The table lists the minimum direct gap and effective electron mass of 11 crystals that contain calcium, calculated with WC in FLEUR. The crystal structures had been relaxed with r2SCAN before these calculations. The mean atomic mass was not a result of the calculations but followed from the chemical formula.

| crystal | structure | minimum direct gap (eV) | electron mass (mₑ) | mean atomic mass (u) |
|---|---|---|---|---|
| CaAl2C2 | P-3m1 | 1.8 | 0.382 | 23.61 |
| CaZnO2 | P-4m2 | 1.8 | 0.264 | 34.36 |
| CaZn2O3 | I-4m2 | 1.5 | 0.260 | 36.47 |
| CaCl2 | rutile | 5.3 | 0.917 | 36.99 |
| BaCaF4 | P4/mmm | 6.6 | 0.622 | 42.23 |
| Sr2CaO3 | P-3m1 | 3.4 | 0.527 | 43.89 |
| BaCaZr2O6 | Cmmm | 3.3 | 0.516 | 45.59 |
| CaZr2PbO6 | Cmmm | 3.0 | 0.650 | 52.57 |
| Sr2CaSe3 | P-3m1 | 2.7 | 0.386 | 75.37 |
| Ca2AuP | Heusler | 0.4 | 0.143 | 77.03 |
| Sr2CaTe3 | P-3m1 | 2.4 | 0.353 | 99.69 |

Across the table, the effective electron mass and the minimum direct gap mostly increased together. The tendency did not hold for CaZr2PbO6 compared with Sr2CaO3: with a larger effective electron mass (0.650 mₑ against 0.527 mₑ), CaZr2PbO6 had a smaller minimum direct gap, 3.0 eV against 3.4 eV. Among these crystals, the effective electron mass was largest for CaCl2, with 0.917 mₑ, and smallest for Ca2AuP, with 0.143 mₑ.